Work function and surface energy of films that contain nitrogen

Here we compare work function and surface energy for 12 films that contain nitrogen. The values come from calculations with PBEsol, run in SIESTA 5.4.2.

\begin{tabular}{lrrrr}
\hline
crystal & crystal structure & film & work function (eV) & surface energy (J/m²) \\
\hline
Ca2N(11-20) & R-3m & 5.3 Å & 1.318 & 1.1 \\
TiN(001) & rock salt & 12.6 Å & 2.801 & 1.6 \\
TaWN2(11-20) & P3m1 & 7.6 Å & 3.541 & 1.6 \\
WN(11-20) & WC type & 9.9 Å & 4.245 & 2.2 \\
ZrTiN(100) & Cmmm & 10.4 Å & 2.996 & 2.3 \\
Sc3In2N5(100) & C2/m & 13.8 Å & 4.914 & 2.6 \\
ZrTiN2(010) & C2/m & 14.0 Å & 2.502 & 2.9 \\
TaN(10-10) & P-62m & 16.5 Å & 4.013 & 3.2 \\
NbN(11-20) & WC type & 7.3 Å & 3.721 & 3.4 \\
Ti2CN(11-20) & R-3m & 7.5 Å & 3.395 & 3.6 \\
Ta2WCN2(010) & Amm2 & 13.2 Å & 3.823 & 3.8 \\
Sc4AlN5(100) & C2/m & 9.0 Å & 2.736 & 3.8 \\
\hline
\end{tabular}

In this table, surface energy and work function show no clear relation.